**On the minimum direct gap and formation energy of crystals of space group C2/m that contain fluorine**

Calculations with PBEsol in Quantum ESPRESSO 7.5 gave the minimum direct gap and formation energy of 12 crystals of space group C2/m that contain fluorine, which are collected in the table below. The column of mean atomic mass followed from the formula alone and was not part of the calculated results.

| crystal | minimum direct gap (eV) | formation energy (eV/atom) | mean atomic mass (u) |
|---|---|---|---|
| Pb2OF5 | 1.453 | −1.83 | 66 |
| ZrIn2F6 | 3.088 | −2.81 | 48 |
| Ti2Ag5F13 | 1.771 | −2.13 | 44 |
| InSbOF5 | 1.053 | −2.09 | 43 |
| InCuF4 | 0.212 | −1.92 | 42 |
| Zn3CdF8 | 3.039 | −2.25 | 38 |
| CaCdF4 | 4.435 | −3.07 | 38 |
| Mg3HgF8 | 3.287 | −2.97 | 35 |
| Mg3CdF8 | 5.170 | −3.18 | 28 |
| NaAgH2F4 | 2.420 | −1.81 | 26 |
| Be3CdF8 | 5.201 | −2.71 | 24 |
| Mg3ZnF8 | 5.679 | −3.23 | 24 |

A lower formation energy was usually found in the crystals whose minimum direct gap was larger. One exception was NaAgH2F4, whose minimum direct gap of 2.420 eV was larger than the 1.053 eV of InSbOF5, while its formation energy, −1.81 eV/atom, was higher than that of InSbOF5, −2.09 eV/atom.